Computed with PBEsol (VASP): maximum gap near the Fermi level, outward shift of the neighbours and maximum shift of a host atom for 11 point defects in crystals that contain thallium.

\begin{tabular}{lrrrrr}
\hline
crystal & crystal structure & defect & max. gap near the Fermi level (eV) & mean outward shift of neighbours (Å) & max. shift of a host atom (Å) \\
\hline
Na4TlBrCl4 & R-3m & Br-on-Cl antisite (next to 3 Na and 3 Tl), cell of 30 atoms & 3.33 & 0.08 & 0.09 \\
Ba2TlPCl2 & P-6m2 & Cl-on-P antisite, cell of 24 atoms & 0.66 & 0.15 & 0.64 \\
ZnTl2GeSe4 & I-42m & Zn vacancy, cell of 31 atoms & 0.29 & 0.23 & 0.43 \\
InTlS2 & R-3m & In vacancy, cell of 27 atoms & 0.68 & 0.19 & 0.19 \\
BaTlSiH & P3m1 & Ba vacancy, cell of 35 atoms & 0.25 & 0.03 & 0.21 \\
TlBiTeSe & R3m & Bi vacancy, cell of 27 atoms & 0.49 & 0.12 & 0.22 \\
NaTlSb2Te4 & P-1 & Sb vacancy, cell of 31 atoms & 0.58 & -0.10 & 0.35 \\
LaTlSe2 & R-3m & Se-on-Tl antisite, cell of 28 atoms & 1.01 & 0.00 & 0.03 \\
CsTlICl & P4mm & I vacancy, cell of 31 atoms & 1.82 & -0.10 & 0.14 \\
YTlS2 & R-3m & S vacancy, cell of 27 atoms & 0.87 & 0.14 & 0.32 \\
ZnGaTlO4 & R3m & Tl vacancy, cell of 27 atoms & 0.68 & 0.16 & 0.21 \\
\hline
\end{tabular}

- The largest maximum gap near the Fermi level belongs to the Br-on-Cl antisite in Na4TlBrCl4 (3.33 eV) and the smallest to the Ba vacancy in BaTlSiH (0.25 eV).
- A larger maximum shift of a host atom usually goes with a smaller maximum gap near the Fermi level.
- The Cl-on-P antisite in Ba2TlPCl2 breaks the pattern relative to the Ba vacancy in BaTlSiH, with a larger maximum shift of a host atom (0.64 Å vs 0.21 Å) but a larger maximum gap near the Fermi level (0.66 eV vs 0.25 eV).
- For the 3 entries that contain chlorine, the maximum gap near the Fermi level averages 1.94 eV. The remaining ones average 0.61 eV.